The maximum zone-centre phonon frequency without LO shift and mean nearest-neighbour distance of crystals that contain selenium

Calculations with rVV10 in the unnamed code gave the maximum zone-centre phonon frequency without LO shift and mean nearest-neighbour distance of 16 crystals that contain selenium. These values are collected in the table.

| crystal | max. phonon at Γ, no LO shift (cm⁻¹) | mean nearest-neighbour distance (Å) |
|---|---|---|
| HSeC2 (C2/c) | 3139.34 | 1.37 |
| H8SeC13 (P2/c) | 3111.13 | 1.20 |
| Ca2Al2Se5 (P-3m1) | 444.95 | 2.56 |
| Mo3Se2S4 (P-3m1) | 377.56 | 2.48 |
| WSnSe2S2 (P-3m1) | 343.68 | 2.60 |
| MoSe2 (P-6m2) | 330.62 | 2.57 |
| ZrSeS (P3m1) | 295.57 | 2.63 |
| TiSe2 (R3m) | 280.31 | 2.60 |
| ZrSnSe4 (P-3m1) | 239.75 | 2.75 |
| ReTeSe (P-3m1) | 231.72 | 2.62 |
| HfSe2 (P6_3/mmc) | 220.03 | 2.73 |
| PdSe2 (Pbca) | 202.20 | 2.53 |
| CdGeSe3 (R3m) | 197.72 | 2.74 |
| Sb4TeSe5 (Cm) | 186.19 | 2.90 |
| Bi4TeSe5 (Cm) | 162.67 | 2.97 |
| SnSe (Cmcm) | 155.00 | 2.77 |

The mean nearest-neighbour distance is largest for Bi4TeSe5 and smallest for H8SeC13. The values are 2.97 Å and 1.20 Å. Crystals with a higher maximum zone-centre phonon frequency without LO shift mostly have a smaller mean nearest-neighbour distance. ZrSeS and PdSe2 break the tendency. With 295.57 cm⁻¹, the maximum zone-centre phonon frequency without LO shift of ZrSeS is higher than the 202.20 cm⁻¹ of PdSe2. Its mean nearest-neighbour distance, 2.63 Å, is larger than the 2.53 Å of PdSe2.